Using PBE in CP2K 2026.2, we calculated the band gaps of 8 crystals that contain oxygen, and the results are collected in the table below. The mean atomic mass in the table is not a calculated result, but follows directly from each formula.

```
crystal            band gap (eV)  mean atomic mass (u)
NaLiO (I4/mmm)             1.587                  15.3
Zr3O (P6_322)              0.000                  72.4
LaIn2BO6 (R32)             0.527                  47.5
TaVO5 (P2/m)               0.963                  44.6
Al4BiAs3O12 (R3m)          3.340                  36.7
La3TaO7 (Cmmm)             3.492                  64.5
Ba2SrIrO6 (Fm-3m)          0.000                  65.0
MgHg4O5 (R3m)              0.000                  90.7
```

Where the band gap is larger, the mean atomic mass is usually lower. One pair that breaks the pattern is La3TaO7 and NaLiO. Although La3TaO7 has a larger band gap (3.492 eV, compared with 1.587 eV for NaLiO), its mean atomic mass is higher (64.5 u, compared with 15.3 u).

Measured band gaps are usually larger than those that PBE predicts.